## Computed mean nearest-neighbour distance and surface energy for films with (001) faces

The table below lists the mean nearest-neighbour distance and surface energy of 7 films with (001) faces. I calculated all values with PET-OMat-S in UPET.

| crystal | crystal structure | film | mean nearest-neighbour distance (Å) | surface energy (J/m²) |
|---|---|---|---|---|
| ZrTe(001) | Pnma | 14.1 Å | 2.889 | 0.88 |
| YBi(001) | rock salt | 15.6 Å | 3.125 | 0.47 |
| TiSi2(001) | Cmcm | 5.3 Å | 2.489 | 1.72 |
| NiRuGe2(001) | P2_1/m | 12.6 Å | 2.401 | 1.44 |
| CoNi4(001) | C2/m | 10.5 Å | 2.427 | 2.43 |
| SrMoO4(001) | I4_1/a | 12.2 Å | 1.913 | 0.37 |
| Fe(001) | fcc | 18.7 Å | 2.444 | 2.59 |

The mean nearest-neighbour distance ranges from 1.913 Å for SrMoO4(001) up to 3.125 Å for YBi(001). Knowing the mean nearest-neighbour distance of a crystal in this table tells me little about its surface energy. Although NiRuGe2(001) and CoNi4(001) have nearly equal mean nearest-neighbour distances, 2.401 Å and 2.427 Å, their surface energies of 1.44 J/m² and 2.43 J/m² are clearly different.